# Surface energy and mean nearest-neighbour distance of films with (100) faces that contain boron

The table below lists the surface energy and mean nearest-neighbour distance of 7 films with (100) faces that contain boron. All values were calculated with SevenNet-0 in SevenNet.

| crystal | crystal structure | film | surface energy (J/m²) | mean nearest-neighbour distance (Å) |
|---|---|---|---|---|
| ZrCoBC(100) | P4/nmm | 6.7 Å | 2.29 | 1.8311 |
| MnCoB2(100) | Pmn2_1 | 4.5 Å | 2.73 | 1.9323 |
| Mn2AlB2(100) | Cmmm | 4.3 Å | 2.51 | 2.0139 |
| Co2MoB4(100) | Immm | 6.0 Å | 2.52 | 1.9281 |
| CoB(100) | Pnma | 12.9 Å | 2.47 | 1.9517 |
| ScB2N3(100) | C2/m | 10.6 Å | 0.46 | 1.5694 |
| Fe2B(100) | I4/mcm | 10.0 Å | 3.00 | 2.1185 |

As a rough trend, the surface energy is higher for crystals whose mean nearest-neighbour distance is larger. An exception is Mn2AlB2(100): its mean nearest-neighbour distance is larger than that of MnCoB2(100) (2.0139 Å against 1.9323 Å), yet its surface energy is lower (2.51 J/m² against 2.73 J/m²).

CoB(100) and Co2MoB4(100) also go against the tendency. Although CoB(100) has a larger mean nearest-neighbour distance than Co2MoB4(100), at 1.9517 Å versus 1.9281 Å, the surface energy of CoB(100) is lower, with 2.47 J/m² against 2.52 J/m² for Co2MoB4(100). The largest mean nearest-neighbour distance is found for Fe2B(100) and the smallest for ScB2N3(100), with values of 2.1185 Å and 1.5694 Å.